**Data for crystals that contain oxygen: minimum direct gap and effective electron mass**

Values of minimum direct gap and effective electron mass are given for 10 crystals that contain oxygen. They were obtained from revPBE calculations run in SIESTA 5.4.2. Crystal structures were relaxed beforehand with LDA.

\begin{tabular}{lrrr}
\hline
crystal & structure & minimum direct gap (eV) & electron mass (mₑ) \\
\hline
AlInO3 & R32 & 3.1 & 0.3 \\
AlGaO3 & R32 & 4.6 & 0.3 \\
LuAlO3 & R32 & 4.5 & 0.4 \\
Mg2Sc2AlGaO8 & Pm & 4.0 & 0.5 \\
Ga3InCu4O8 & C2/m & 1.0 & 0.5 \\
Ba3ZrHf2O9 & P4/mmm & 3.6 & 0.5 \\
Zr2GeO6 & Immm & 1.2 & 0.5 \\
Zr2HfO6 & Immm & 3.7 & 0.8 \\
ScAlO3 & R32 & 4.6 & 1.8 \\
Sr3MgPtO6 & R-3c & 2.9 & 2.9 \\
\hline
\end{tabular}

For the 5 members that contain aluminium, the mean minimum direct gap is 4.2 eV. For all other members it is 2.5 eV. The data show no systematic dependence of minimum direct gap on effective electron mass.